# Computed ionisation energy, electron affinity and band gap for films that contain silicon

The following table contains the ionisation energy, electron affinity and band gap of 10 films that contain silicon. These values were obtained by calculation with HSE06, run in the unnamed code. The crystal structures had been relaxed with PBEsol before these calculations were made.

| crystal | crystal structure | film | ionisation energy (eV) | electron affinity (eV) | band gap (eV) |
|---|---|---|---|---|---|
| SiO2(100) | P4_12_12 | 10.1 Å | 8.16 | 4.20 | 3.955 |
| Sc2TiSiO7(010) | Cm | 13.0 Å | 7.34 | 1.69 | 5.644 |
| TiSiN2O(010) | Cc | 11.6 Å | 5.94 | 2.88 | 3.062 |
| CdCu2SiTe4(100) | I-42m | 12.2 Å | 5.72 | 4.70 | 1.025 |
| Mg2SiSnN4(100) | I-4 | 11.8 Å | 5.71 | 5.13 | 0.580 |
| SiC(10-10) | wurtzite | 16.0 Å, H-capped | 5.52 | 2.07 | 3.450 |
| Hg5Si2Ge3S5(11-20) | – | 9 Å, Si at the surface | 5.42 | 4.55 | 0.872 |
| Si2Ge(11-20) | P3m1 | 7.8 Å, H-capped | 5.05 | 3.21 | 1.846 |
| Ti2Ni2SiGe(110) | – | 8 Å, Si at the surface | 4.14 | 3.71 | 0.431 |
| HfSiC2(11-20) | – | 10 Å, Hf at the surface | 4.03 | 2.54 | 1.485 |

The table showed a tendency for the band gap to be smaller in crystals where the electron affinity was larger. Compared with HfSiC2(11-20), SiO2(100) had a larger electron affinity, 4.20 eV against 2.54 eV, and yet a larger band gap, 3.955 eV against 1.485 eV, contrary to the tendency.